We calculated the defect formation energy and maximum shift of a host atom for 16 point defects in crystals that contain platinum and collected the results in the table below. The method was PBE, and the program was the unnamed code.

| crystal | crystal structure | defect | defect formation energy (eV) | max. shift of a host atom (Å) |
|---|---|---|---|---|
| Pd3PtGe4 | Pm | H interstitial, cell of 33 atoms | 1.036 | 0.18 |
| PtSi | Pnma | N interstitial, cell of 33 atoms | 2.001 | 0.64 |
| Pt | fcc | H interstitial, cell of 28 atoms | 0.640 | 0.03 |
| GaPt | P2_13 | Ga-on-Pt antisite, cell of 32 atoms | 0.295 | 0.15 |
| Ba4Ti2PtO10 | Cmce | Ti vacancy, cell of 33 atoms | 12.276 | 0.61 |
| Al3CuPt | P3m1 | Pt vacancy, +2% biaxial strain in the (0001) plane, cell of 44 atoms | 3.113 | 0.22 |
| ScTaFe3Pt3 | P-4m2 | Fe-on-Pt antisite (next to 4 Fe, 4 Pt and 4 Sc), −1% biaxial strain in the (001) plane, cell of 32 atoms | 1.741 | 0.04 |
| FeHgPt2 | P4/mmm | Fe vacancy, cell of 31 atoms | 1.583 | 0.07 |
| PtRh | P4/mmm | Pt vacancy, cell of 31 atoms | 1.387 | 0.07 |
| TiPtSi | Pnma | Ti vacancy, cell of 23 atoms | 2.974 | 0.11 |
| Zn2Cd4PdPt | Pmm2 | Zn vacancy (next to 8 Cd, 2 Pd and 2 Zn), cell of 31 atoms | 0.097 | 0.40 |
| Ni3Pt5Si6Ge2 | Pm | Ni vacancy (site 2 of 3), cell of 31 atoms | 1.440 | 0.30 |
| Cu3AgPt | R3m | Ag-on-Pt antisite, cell of 35 atoms | 0.627 | 0.03 |
| Pt3Te4 | R-3m | Pt vacancy (next to 3 Pt and 3 Te), cell of 27 atoms | 1.093 | 0.25 |
| TiPt | Pmma | Pt-on-Ti antisite, cell of 32 atoms | 2.095 | 0.13 |
| Ni3PtSi2Ge2 | Pm | Pt interstitial, cell of 33 atoms | 0.403 | 2.46 |

The mean maximum shift of a host atom was 0.98 Å for the 3 crystals that contain germanium and 0.21 Å for all the others. In this set of crystals, the maximum shift of a host atom told us little about the defect formation energy. We saw no clear pattern between them. We kept every defect neutral, and we calculated the defect energies for atoms exchanged with the pure elements.